The table lists the formation energy, maximum zone-centre phonon frequency without LO shift and shear modulus of 11 crystals of space group Pmmm. All values were calculated with MACE-MPA-0 in MACE 0.3.16.

```json
[
  {"crystal": "Fe2Ni2PdPt3", "formation energy (eV/atom)": -0.178, "max. phonon at Γ, no LO shift (cm⁻¹)": 240.31, "shear modulus (GPa)": 88},
  {"crystal": "MnCoNiPt", "formation energy (eV/atom)": -0.186, "max. phonon at Γ, no LO shift (cm⁻¹)": 245.07, "shear modulus (GPa)": 105},
  {"crystal": "CoNi2Cu3", "formation energy (eV/atom)": 0.015, "max. phonon at Γ, no LO shift (cm⁻¹)": 256.34, "shear modulus (GPa)": 75},
  {"crystal": "MnFeNi5Pt", "formation energy (eV/atom)": -0.151, "max. phonon at Γ, no LO shift (cm⁻¹)": 277.29, "shear modulus (GPa)": 99},
  {"crystal": "Hf3Al5", "formation energy (eV/atom)": -0.390, "max. phonon at Γ, no LO shift (cm⁻¹)": 323.12, "shear modulus (GPa)": 74},
  {"crystal": "Al7Co", "formation energy (eV/atom)": -0.095, "max. phonon at Γ, no LO shift (cm⁻¹)": 383.43, "shear modulus (GPa)": 30},
  {"crystal": "Hf3VN4", "formation energy (eV/atom)": -1.622, "max. phonon at Γ, no LO shift (cm⁻¹)": 512.63, "shear modulus (GPa)": 121},
  {"crystal": "HfNb3O8", "formation energy (eV/atom)": -2.833, "max. phonon at Γ, no LO shift (cm⁻¹)": 626.85, "shear modulus (GPa)": 72},
  {"crystal": "HfIrRu2O8", "formation energy (eV/atom)": -1.637, "max. phonon at Γ, no LO shift (cm⁻¹)": 730.65, "shear modulus (GPa)": 69},
  {"crystal": "ZrHfSn2O8", "formation energy (eV/atom)": -2.693, "max. phonon at Γ, no LO shift (cm⁻¹)": 740.30, "shear modulus (GPa)": 85},
  {"crystal": "TiMoB4", "formation energy (eV/atom)": -0.721, "max. phonon at Γ, no LO shift (cm⁻¹)": 837.07, "shear modulus (GPa)": 233}
]
```

CoNi2Cu3 has the highest formation energy, 0.015 eV/atom. HfNb3O8 has the lowest formation energy, -2.833 eV/atom. In most cases, a higher formation energy goes with a lower maximum zone-centre phonon frequency without LO shift. Compare Al7Co with MnCoNiPt. The formation energy of Al7Co is higher, at -0.095 eV/atom against -0.186 eV/atom. But its maximum zone-centre phonon frequency without LO shift is higher, at 383.43 cm⁻¹ against 245.07 cm⁻¹. Another exception involves TiMoB4 and HfNb3O8. TiMoB4 has the higher formation energy, with -0.721 eV/atom compared with -2.833 eV/atom for HfNb3O8. Even so, its maximum zone-centre phonon frequency without LO shift of 837.07 cm⁻¹ is higher than the 626.85 cm⁻¹ of HfNb3O8. The 3 crystals that contain oxygen have a mean formation energy of -2.388 eV/atom. The others have a mean of -0.416 eV/atom.

Whether every crystal here can be made is not settled by these calculations. Some are hypothetical.